For 8 films that contain sodium, band gap and electron affinity were calculated with PBE0@PBE, using GPAW. The results are tabulated below. Before this step, each structure was relaxed with r2SCAN.

```
crystal         crystal structure    film  band gap (eV)  electron affinity (eV)
NaSnP(11-20)               P6_3mc   3.9 Å           2.07                    2.46
NaInSe2(11-20)               R-3m   4.0 Å           3.72                    2.81
NaNO2(010)                   Imm2   8.1 Å           4.54                    3.35
NaIO4(001)                 I4_1/a   5.9 Å           5.40                    4.53
Na2PtH6(111)                Fm-3m  12.5 Å           5.48                    1.48
NaNbO3(11-20)                 R3c   5.5 Å           5.90                    1.43
Na3BrCl2(110)              I4/mmm   5.7 Å           6.74                    1.27
NaCl(001)               rock salt  11.2 Å           7.13                    0.99
```

A larger electron affinity generally goes with a smaller band gap, though not in every case. An exception: NaIO4(001) has a larger electron affinity than NaSnP(11-20) (4.53 eV, 2.46 eV), while its band gap of 5.40 eV is larger than the 2.07 eV of NaSnP(11-20).